Young's modulus, electron–phonon coupling constant and basal-plane phonon-limited resistivity at 300 K for crystals that contain ruthenium

The table lists 8 crystals that contain ruthenium with their Young's modulus, electron–phonon coupling constant and basal-plane phonon-limited resistivity at 300 K, calculated with PBEsol in the unnamed code.

| crystal | Young's modulus (GPa) | electron–phonon coupling λ | basal-plane phonon-limited resistivity at 300 K (μΩ cm) |
|---|---|---|---|
| Ta2CuRu (P4mm) | 244 | 0.340 | 21 |
| CuRuW2 (I4/mmm) | 268 | 1.570 | 37 |
| Ru2SiGe (P4/mmm) | 273 | 0.164 | 5 |
| NbPtIrRu (P4mm) | 313 | 0.473 | 13 |
| TaRuWC (P-6m2) | 352 | 0.643 | 30 |
| NiIrRu2 (P3m1) | 397 | 0.330 | 9 |
| NbPtRu2 (P4/mmm) | 436 | 0.441 | 11 |
| Ir3Ru3W2 (P-6m2) | 561 | 0.234 | 11 |

The largest electron–phonon coupling constant in the table is found for CuRuW2 (1.570), the smallest for Ru2SiGe (0.164). As a rule, the electron–phonon coupling constant rises with the basal-plane phonon-limited resistivity at 300 K in this table. Ta2CuRu and NbPtIrRu run against this. Ta2CuRu has the higher basal-plane phonon-limited resistivity at 300 K (21 μΩ cm against 13 μΩ cm), but its electron–phonon coupling constant, 0.340, is smaller than the 0.473 of NbPtIrRu. Split by whether they contain tungsten, the crystals give mean electron–phonon coupling constants of 0.816 (3 crystals) and 0.350 (the rest).